### Table of density of states near the Fermi level, change in volume per atom and substitution energy for mercury-doped crystals

Listed here are 7 mercury-doped crystals with their density of states near the Fermi level, change in volume per atom and substitution energy. The values were calculated with PBEsol, using VASP 6.6.1.

<table>
<tr><th>crystal</th><th>crystal structure</th><th>defect</th><th>DOS within 0.4 eV of the Fermi level (states/eV per atom)</th><th>change in volume (%)</th><th>substitution energy (eV)</th></tr>
<tr><td>GaIn2Sb3</td><td>P3m1</td><td>Hg-doped, cell of 24 atoms</td><td>0.15</td><td>-0.62</td><td>0.54</td></tr>
<tr><td>La2Al3In</td><td>Pmm2</td><td>Hg-doped, cell of 24 atoms</td><td>0.59</td><td>0.68</td><td>-0.17</td></tr>
<tr><td>GaInTe2</td><td>R-3m</td><td>Hg-doped, cell of 28 atoms</td><td>0.39</td><td>0.70</td><td>0.13</td></tr>
<tr><td>Ag2O</td><td>CdI2 type</td><td>Hg-doped, cell of 27 atoms</td><td>0.52</td><td>1.07</td><td>-0.49</td></tr>
<tr><td>Al2CuRh</td><td>P4/mmm</td><td>Hg-doped, cell of 32 atoms</td><td>0.32</td><td>1.64</td><td>1.64</td></tr>
<tr><td>Al3Ru2</td><td>I4/mmm</td><td>Hg-doped, cell of 25 atoms</td><td>0.32</td><td>2.13</td><td>2.75</td></tr>
<tr><td>Cu3AsSe4</td><td>I-42m</td><td>Hg-doped, cell of 32 atoms</td><td>0.39</td><td>2.70</td><td>0.40</td></tr>
</table>

Of the crystals listed, Hg-doped La2Al3In has the highest density of states near the Fermi level, at 0.59 states/eV per atom, and Hg-doped GaIn2Sb3 the lowest, at 0.15 states/eV per atom. A higher substitution energy generally goes with a lower density of states near the Fermi level in this table, with some exceptions. Compared with Hg-doped GaIn2Sb3, Hg-doped Al3Ru2 has the higher substitution energy (2.75 eV against 0.54 eV) and yet the higher density of states near the Fermi level (0.32 states/eV per atom against 0.15 states/eV per atom). All defects are taken as neutral, with energies referred to exchange of atoms with the pure elements.